Crystals that contain tantalum: volume per atom and formation energy

Using PET-MAD-S 1.6 in UPET, the volume per atom and formation energy were calculated for 13 crystals that contain tantalum, and these values make up the table below.

```json
[
  {"crystal": "ScTaRu2", "structure": "Heusler", "volume per atom (Å³)": 16.028, "formation energy (eV/atom)": -0.698},
  {"crystal": "TaMo", "structure": "Cmmm", "volume per atom (Å³)": 16.764, "formation energy (eV/atom)": -0.088},
  {"crystal": "Ta5Ge3PbC3", "structure": "P3m1", "volume per atom (Å³)": 18.010, "formation energy (eV/atom)": 0.164},
  {"crystal": "Ti3TaSi3Ge", "structure": "Pm", "volume per atom (Å³)": 15.387, "formation energy (eV/atom)": -0.438},
  {"crystal": "TaNbSb2", "structure": "Imm2", "volume per atom (Å³)": 21.392, "formation energy (eV/atom)": -0.077},
  {"crystal": "TaNb2C3", "structure": "P-6m2", "volume per atom (Å³)": 13.097, "formation energy (eV/atom)": -0.592},
  {"crystal": "TaAs", "structure": "wurtzite", "volume per atom (Å³)": 18.678, "formation energy (eV/atom)": 0.091},
  {"crystal": "TiTaSi2Ge2", "structure": "F222", "volume per atom (Å³)": 14.995, "formation energy (eV/atom)": -0.393},
  {"crystal": "Ta2Se5", "structure": "I4/mmm", "volume per atom (Å³)": 39.001, "formation energy (eV/atom)": -0.297},
  {"crystal": "TaRe2", "structure": "I4/mmm", "volume per atom (Å³)": 15.739, "formation energy (eV/atom)": -0.176},
  {"crystal": "TaW3Si8", "structure": "C2/m", "volume per atom (Å³)": 13.566, "formation energy (eV/atom)": -0.327},
  {"crystal": "TaNbCN", "structure": "Pmm2", "volume per atom (Å³)": 11.208, "formation energy (eV/atom)": -0.914},
  {"crystal": "HfTaN2", "structure": "R3m", "volume per atom (Å³)": 13.898, "formation energy (eV/atom)": -1.262}
]
```

The formation energy ranges from -1.262 eV/atom for HfTaN2, which has the lowest formation energy, up to 0.164 eV/atom for Ta5Ge3PbC3, which has the highest formation energy. The volume per atom and the formation energy appear to be linked, since a larger volume per atom generally comes with a higher formation energy in this set. Not all crystals fit this pattern, as the case of ScTaRu2 and TaW3Si8 shows: the volume per atom of ScTaRu2 is larger (16.028 Å³ against 13.566 Å³), while its formation energy is lower (-0.698 eV/atom against -0.327 eV/atom).